# Films with (100) faces that contain silicon: surface energy, work function and density of states near the Fermi level

Calculations with r2SCAN, performed in VASP, yield the surface energy, work function and density of states near the Fermi level of the 13 films with (100) faces that contain silicon listed below.

\begin{tabular}{lrrrrr}
\hline
crystal & crystal structure & film & surface energy (J/m²) & work function (eV) & DOS within 0.2 eV of the Fermi level (states/eV per atom) \\
\hline
Co3Ni2Si10(100) & C2/m & 10.9 Å & 2.08 & 5.020 & 0.349 \\
Hf2SiC(100) & Imm2 & 4.6 Å & 1.88 & 3.974 & 0.647 \\
Cu2SiTe3(100) & Imm2 & 8.4 Å & 0.31 & 4.924 & 0.162 \\
Cd3Os4Si3(100) & C2/m & 14.0 Å & 1.27 & 3.827 & 0.674 \\
Hf2TaSi2(100) & P4/mbm & 16.9 Å & 2.80 & 3.983 & 0.553 \\
ThOs2Si2(100) & I4/mmm & 8.4 Å & 2.38 & 4.323 & 0.628 \\
LaOs2Si2(100) & I4/mmm & 6.3 Å & 2.31 & 4.131 & 0.739 \\
BaPt4Si4(100) & I4/m & 16.9 Å & 1.26 & 4.183 & 0.290 \\
TiPtSi2(100) & Pmn2\_1 & 4.0 Å & 1.21 & 4.650 & 0.507 \\
Zr2WSi2(100) & P4/mbm & 6.7 Å & 2.66 & 3.879 & 0.867 \\
ThCoSi3(100) & I4mm & 6.2 Å & 1.42 & 3.919 & 0.548 \\
ThPd2Si2(100) & I4/mmm & 4.2 Å & 1.68 & 4.236 & 0.594 \\
ThAu2Si2(100) & I4/mmm & 8.6 Å & 1.23 & 4.378 & 0.459 \\
\hline
\end{tabular}

Crystals with a higher density of states near the Fermi level tend to have a smaller work function. An exception is ThOs2Si2(100) compared with ThCoSi3(100). Although ThOs2Si2(100) has the higher density of states near the Fermi level, 0.628 states/eV per atom against 0.548 states/eV per atom, its work function of 4.323 eV is larger than the 3.919 eV of ThCoSi3(100).